Calculations with PET-OMat-S in UPET gave the shear modulus and Debye temperature of 9 crystals of space group C2/m. These values are collected in the table. Mean atomic mass depends only on the formula. It is not a result of the calculations.

\begin{tabular}{lrrr}
\hline
crystal & shear modulus (GPa) & mean atomic mass (u) & elastic Debye temperature (K) \\
\hline
AgHgPd2 & 33.5 & 130.3 & 212.50 \\
SnPb5Se3S3 & 24.4 & 124.0 & 199.20 \\
Cu2Pd5 & 44.5 & 94.2 & 279.38 \\
Co2NiPt & 95.3 & 92.9 & 395.78 \\
Fe2NiPt & 77.5 & 91.4 & 362.94 \\
CoCu2 & 62.1 & 62.0 & 389.15 \\
CoNi2Cu & 81.9 & 60.0 & 450.40 \\
Ta2NiSnO8 & 43.3 & 55.6 & 352.25 \\
NaFeS2O8 & 27.1 & 22.6 & 428.96 \\
\hline
\end{tabular}

Where the Debye temperature is higher, the mean atomic mass is mostly lower. Check Co2NiPt and Ta2NiSnO8 for yourself. Co2NiPt has the higher Debye temperature (395.78 K, against 352.25 K for Ta2NiSnO8), yet its mean atomic mass (92.9 u) is higher than that of Ta2NiSnO8 (55.6 u). In Debye temperature, CoNi2Cu leads the table with 450.40 K. SnPb5Se3S3 comes last with 199.20 K.